Below are the mean nearest-neighbour distance and surface energy of 11 films with (001) faces that contain boron. The values come from SevenNet-0 calculations done in SevenNet 0.13.0, not from measurement.

```json
[
  {"crystal": "Mg2MnB6(001)", "crystal structure": "C2/m", "film": "18.4 Å", "mean nearest-neighbour distance (Å)": 1.90, "surface energy (J/m²)": 1.6},
  {"crystal": "Fe2MoB4(001)", "crystal structure": "Immm", "film": "6.3 Å", "mean nearest-neighbour distance (Å)": 1.95, "surface energy (J/m²)": 2.6},
  {"crystal": "CoB(001)", "crystal structure": "Pnma", "film": "5.8 Å", "mean nearest-neighbour distance (Å)": 1.93, "surface energy (J/m²)": 2.7},
  {"crystal": "VB(001)", "crystal structure": "Cmcm", "film": "8.9 Å", "mean nearest-neighbour distance (Å)": 2.00, "surface energy (J/m²)": 3.3},
  {"crystal": "MnB(001)", "crystal structure": "Pnma", "film": "4.1 Å", "mean nearest-neighbour distance (Å)": 1.92, "surface energy (J/m²)": 2.5},
  {"crystal": "CoWB(001)", "crystal structure": "Pnma", "film": "6.6 Å", "mean nearest-neighbour distance (Å)": 2.15, "surface energy (J/m²)": 3.9},
  {"crystal": "NiB(001)", "crystal structure": "Cmcm", "film": "8.9 Å", "mean nearest-neighbour distance (Å)": 1.90, "surface energy (J/m²)": 1.9},
  {"crystal": "FeB(001)", "crystal structure": "Pnma", "film": "4.0 Å", "mean nearest-neighbour distance (Å)": 1.89, "surface energy (J/m²)": 2.6},
  {"crystal": "GdB12(001)", "crystal structure": "Fm-3m", "film": "7.5 Å", "mean nearest-neighbour distance (Å)": 1.71, "surface energy (J/m²)": 2.4},
  {"crystal": "ScBN2(001)", "crystal structure": "C2/m", "film": "9.8 Å", "mean nearest-neighbour distance (Å)": 1.63, "surface energy (J/m²)": 0.7},
  {"crystal": "ThB12(001)", "crystal structure": "Fm-3m", "film": "7.6 Å", "mean nearest-neighbour distance (Å)": 1.73, "surface energy (J/m²)": 1.9}
]
```

As a rule, the mean nearest-neighbour distance tends to be larger where the surface energy is higher. An example that does not fit is GdB12(001), whose surface energy (2.4 J/m²) is higher than that of Mg2MnB6(001) (1.6 J/m²), although its mean nearest-neighbour distance (1.71 Å) is smaller than that of Mg2MnB6(001) (1.90 Å). CoWB(001) has the largest mean nearest-neighbour distance in the table, 2.15 Å, and ScBN2(001) the smallest, 1.63 Å.